Crystals that contain nitrogen: densities of states near the Fermi level

The calculations used LAK as implemented in VASP 6.6.1. They were carried out for 9 crystals that contain nitrogen. The table gives the resulting densities of states near the Fermi level. The crystal structures had been relaxed with r2SCAN before these calculations. The mean atomic mass was taken from the formula. The calculations do not affect it.

| crystal | mean atomic mass (u) | DOS within 0.2 eV of the Fermi level (states/eV per atom) |
|---|---|---|
| Ti2N (R-3m) | 37 | 0.79 |
| HfNb2V2N5 (R3m) | 54 | 0.59 |
| ZrNb3C2N2 (Pm) | 53 | 0.52 |
| ZrTi3N4 (Cmmm) | 36 | 0.41 |
| HfTi2Nb2N5 (R3m) | 53 | 0.37 |
| TaW2CN2 (Amm2) | 98 | 0.35 |
| ZrHf3N4 (Pm-3m) | 85 | 0.31 |
| ZrWN2 (Pmma) | 76 | 0.28 |
| TaN (NiAs type) | 97 | 0.13 |

Where the density of states near the Fermi level is higher, the mean atomic mass is mostly lower. HfNb2V2N5 does not fit this pattern when set beside ZrTi3N4. Its density of states near the Fermi level is higher, 0.59 states/eV per atom against 0.41 states/eV per atom. Its mean atomic mass is higher, 54 u against 36 u. The tendency also fails for TaW2CN2 relative to ZrWN2. Here TaW2CN2 is the crystal with the higher density of states near the Fermi level, 0.35 states/eV per atom as opposed to 0.28 states/eV per atom. Its mean atomic mass, however, is higher than that of ZrWN2, with 98 u as opposed to 76 u. The density of states near the Fermi level ranges from 0.13 states/eV per atom for TaN to 0.79 states/eV per atom for Ti2N.

The results do not establish that all of these crystals can be made. Several may exist only on paper.